# Calculated ionisation energy and band gap across films with (100) faces

Below are calculated ionisation energy and band gap for 17 films with (100) faces. The calculations used PBE and ran in CP2K. The crystal structures were relaxed beforehand with a different method, r2SCAN.

```
crystal         crystal structure             film  ionisation energy (eV)  band gap (eV)
BaSrF4(100)                P4/nmm            4.2 Å                   6.818            5.8
BaClF(100)                 P4/nmm            4.3 Å                   7.238            5.5
Al2O3(100)                   C2/m            5.8 Å                   7.123            4.5
ZrO2(100)                P4_2/nmc           10.8 Å                   6.010            3.5
HfO2(100)                    C2/m            6.3 Å                   5.593            3.1
NbSi2BiO8(100)              I-4m2            6.8 Å                   6.820            2.2
Si5Ge(100)                   Imm2  3.9 Å, H-capped                   5.084            2.2
SnO2(100)                  rutile            9.7 Å                   8.139            1.5
TiSiO4(100)                  C2/m            8.9 Å                   5.811            1.4
CsAuO(100)                   Cmcm            5.8 Å                   2.654            1.4
ScIn2N3(100)               Cmc2_1           16.0 Å                   5.455            1.2
AlGa2As3(100)                Imm2            8.0 Å                   5.085            1.1
AlIn2As3(100)               I-4m2            8.4 Å                   4.993            1.1
GaInSb2(100)               Pmn2_1            4.5 Å                   4.817            1.0
YScN2(100)                 P4/nmm            6.7 Å                   3.110            1.0
GaIn3Te4(100)               I-42m            4.1 Å                   4.941            0.7
Al2BAsP2(100)                Imm2            5.5 Å                   5.336            0.2
```

The band gap and the ionisation energy tend to rise together. Where the band gap is larger, the ionisation energy is usually higher too. CsAuO(100) and Al2BAsP2(100) go against the trend. The band gap is 1.4 eV for CsAuO(100) and 0.2 eV for Al2BAsP2(100). But the ionisation energy is 2.654 eV for CsAuO(100) and 5.336 eV for Al2BAsP2(100), so it is lower for CsAuO(100).